Calculated values of distance to the site's neighbours and change in volume per atom for point defects in crystals that contain selenium

Calculated distance to the site's neighbours and change in volume per atom of 17 point defects in crystals that contain selenium are collected in the table. All values were obtained with LDA in the unnamed plane-wave code.

```
crystal       crystal structure                                                                defect  mean distance to neighbours (Å)  change in volume (%)
GeSnSeS3                   C2/m                                            Br-doped, cell of 24 atoms                            2.835                 1.395
W2Se3S                     P3m1                                            Sb-doped, cell of 24 atoms                            2.731                 1.010
SnPb2Se3                    P-1                                            Bi-doped, cell of 24 atoms                            2.954                 1.148
Cu2SeO                       C2                                             P-doped, cell of 32 atoms                            2.242                −1.195
Mg2SeS                     C2/m  P-doped, −2.4% biaxial strain in the (11-20) plane, cell of 36 atoms                            2.582                 0.767
Hg6TeSe3S2                 P3m1                                             N-doped, cell of 48 atoms                            2.129                −1.676
HgSe                        R3m   As-doped, −1.2% biaxial strain in the (111) plane, cell of 32 atoms                            2.522                −0.359
TaSe2                  P6_3/mmc                                            Bi-doped, cell of 24 atoms                            2.795                 3.778
MoSe2                  P6_3/mmc                                            Br-doped, cell of 24 atoms                            2.578                −0.381
GaCuTeSe             I2_12_12_1                                             P-doped, cell of 32 atoms                            2.258                −1.017
Hg8Te2Se3S3                P3m1                                            As-doped, cell of 48 atoms                            2.517                −0.208
ZnCdTeSe                    R3m                                            Bi-doped, cell of 28 atoms                            2.947                 2.918
Mg3Cd5Te6Se2                R3m                                            As-doped, cell of 48 atoms                            2.543                −1.162
Ga3InTeSe3                 P3m1                                            Sn-doped, cell of 32 atoms                            2.630                 1.226
AlGaCu2Se4                  I-4                                            As-doped, cell of 32 atoms                            2.341                −0.001
ZrHfAs3Se                  Cmm2      P-doped, +3% biaxial strain in the (110) plane, cell of 24 atoms                            2.801                −0.304
Pb3TeSe2                   C2/m                                                              8.33% As                            2.951                −0.627
```

Of the crystals in the table, Bi-doped SnPb2Se3 has the largest distance to the site's neighbours (2.954 Å) and N-doped Hg6TeSe3S2 the smallest distance to the site's neighbours (2.129 Å). A larger change in volume per atom is, in most cases, accompanied by a larger distance to the site's neighbours.

P-doped Mg2SeS departs from this trend. Its change in volume per atom is larger than that of Pb3TeSe2 with 8.33% As (0.767 % against −0.627 %), yet its distance to the site's neighbours is smaller (2.582 Å against 2.951 Å). Crystals that contain copper, 3 in number, have a mean distance to the site's neighbours of 2.280 Å, whereas the others have one of 2.680 Å.